This table gives calculated formation energy and mean nearest-neighbour distance for 10 crystals of space group P6_3/mmc. The calculations used SevenNet-0 and were run in SevenNet 0.13.0.

| crystal | formation energy (eV/atom) | mean nearest-neighbour distance (Å) |
|---|---|---|
| Nb3Sn | -0.101 | 2.8922 |
| Y2In | -0.410 | 3.2130 |
| Rh3Mo | -0.310 | 2.7002 |
| YGa3 | -0.548 | 2.8519 |
| Pt2Sn3 | -0.532 | 2.7711 |
| GaMo2C | -0.225 | 2.2877 |
| YZn2 | -0.363 | 2.8352 |
| Ni2Si | -0.509 | 2.3309 |
| Zn4GaInO7 | -1.583 | 2.0002 |
| GaCu3 | -0.095 | 2.5972 |

The formation energy does not follow the mean nearest-neighbour distance in any clear way.